### Calculated effective hole mass and minimum direct gap for crystals of four elements

The following 12 crystals of four elements were calculated with PBEsol+U in SIESTA, and the table reports their effective hole mass and minimum direct gap. Before these calculations, all structures were relaxed with r2SCAN.

```json
[
  {"crystal": "CaMnSbF", "structure": "P4/nmm", "hole mass (mₑ)": 0.49, "minimum direct gap (eV)": 1.047},
  {"crystal": "HfTiPb2O6", "structure": "Amm2", "hole mass (mₑ)": 0.52, "minimum direct gap (eV)": 2.740},
  {"crystal": "Mg4HfTiSe8", "structure": "P222_1", "hole mass (mₑ)": 0.54, "minimum direct gap (eV)": 0.893},
  {"crystal": "Mg4HfTiS8", "structure": "P222_1", "hole mass (mₑ)": 0.77, "minimum direct gap (eV)": 1.228},
  {"crystal": "BaZr2PbO6", "structure": "Amm2", "hole mass (mₑ)": 0.84, "minimum direct gap (eV)": 3.224},
  {"crystal": "SrCa2Ti3O9", "structure": "Amm2", "hole mass (mₑ)": 1.18, "minimum direct gap (eV)": 2.656},
  {"crystal": "Ca3HfTiO7", "structure": "I4mm", "hole mass (mₑ)": 1.32, "minimum direct gap (eV)": 2.571},
  {"crystal": "TaNbAs2O10", "structure": "Pm", "hole mass (mₑ)": 1.71, "minimum direct gap (eV)": 1.081},
  {"crystal": "TaNbSb2O10", "structure": "Pm", "hole mass (mₑ)": 1.86, "minimum direct gap (eV)": 1.763},
  {"crystal": "TaNbV2O10", "structure": "Pm", "hole mass (mₑ)": 2.01, "minimum direct gap (eV)": 1.424},
  {"crystal": "TaNbP2O10", "structure": "Pm", "hole mass (mₑ)": 2.71, "minimum direct gap (eV)": 1.990},
  {"crystal": "CuAgSb2O4", "structure": "Pmn2_1", "hole mass (mₑ)": 3.03, "minimum direct gap (eV)": 0.491}
]
```

Within this table, knowing the effective hole mass of a crystal gives little indication of its minimum direct gap. Replacing one element by the next one down its group does not change the minimum direct gap in a single direction: TaNbP2O10 1.990 eV, TaNbAs2O10 1.081 eV, TaNbSb2O10 1.763 eV.